### Crystals with the hcp structure and their calculated basal-plane Drude plasma energy and c-axis product of resistivity and mean free path

Each of the 6 crystals with the hcp structure in the table was calculated with LDA (VWN) using FLEUR, and the columns give their basal-plane Drude plasma energy and c-axis product of resistivity and mean free path. Before these calculations, the structures were relaxed with a different method, PBEsol.

```
crystal  basal-plane Drude plasma energy (eV)  c-axis product of resistivity and mean free path (×10⁻¹⁶ Ω m²)
Ru                                       8.58                                                           3.755
Zn                                       8.49                                                           7.370
Os                                       8.16                                                           4.289
Cd                                       7.71                                                          10.888
Hf                                       4.15                                                          11.438
Ti                                       3.93                                                           9.684
```

If the crystals are compared in pairs, the one with the higher basal-plane Drude plasma energy mostly has the smaller c-axis product of resistivity and mean free path. The trend does not hold for Zn and Os. With 8.49 eV, Zn has the higher basal-plane Drude plasma energy (against 8.16 eV for Os), but its c-axis product of resistivity and mean free path is larger: 7.370 ×10⁻¹⁶ Ω m² against 4.289 ×10⁻¹⁶ Ω m². The largest c-axis product of resistivity and mean free path in the table belongs to Hf (11.438 ×10⁻¹⁶ Ω m²), the smallest to Ru (3.755 ×10⁻¹⁶ Ω m²).